## Crystals with the half-Heusler structure: calculated Fermi velocity, mean nearest-neighbour distance and longitudinal speed of sound

For 12 crystals with the half-Heusler structure, the Fermi velocity, mean nearest-neighbour distance and longitudinal speed of sound were calculated with PBE, using CP2K 2026.2. The results are given in the following table.

\begin{tabular}{lrrr}
\hline
crystal & mean Fermi velocity (×10⁵ m/s) & mean nearest-neighbour distance (Å) & longitudinal speed of sound (km/s) \\
\hline
CoNiSi & 1.93 & 2.3308 & 5.2 \\
TaNiSi & 3.85 & 2.4520 & 5.4 \\
AlGaCo & 5.45 & 2.4546 & 5.5 \\
AlGaCu & 11.48 & 2.5133 & 5.1 \\
GaCuSi & 9.14 & 2.5195 & 4.2 \\
TiNiSb & 2.44 & 2.5856 & 5.3 \\
NbPtSi & 2.20 & 2.6058 & 4.7 \\
AlGaAu & 11.08 & 2.6402 & 3.8 \\
MnIrSb & 4.21 & 2.6642 & 4.2 \\
CuPtSb & 7.71 & 2.6788 & 3.4 \\
MnPtSb & 6.64 & 2.7181 & 3.8 \\
MgCuSb & 6.86 & 2.7355 & 3.9 \\
\hline
\end{tabular}

Crystals with a larger mean nearest-neighbour distance generally had a lower longitudinal speed of sound. An exception to this tendency was AlGaCo: its mean nearest-neighbour distance was larger than that of CoNiSi (2.4546 Å against 2.3308 Å), yet its longitudinal speed of sound was higher (5.5 km/s against 5.2 km/s). A further exception was TiNiSb, which had a larger mean nearest-neighbour distance than AlGaCu (2.5856 Å against 2.5133 Å), yet its longitudinal speed of sound of 5.3 km/s was higher than that of AlGaCu, at 5.1 km/s. A mean longitudinal speed of sound of 5.3 km/s was found for the 3 crystals that contain nickel, and one of 4.3 km/s for the rest.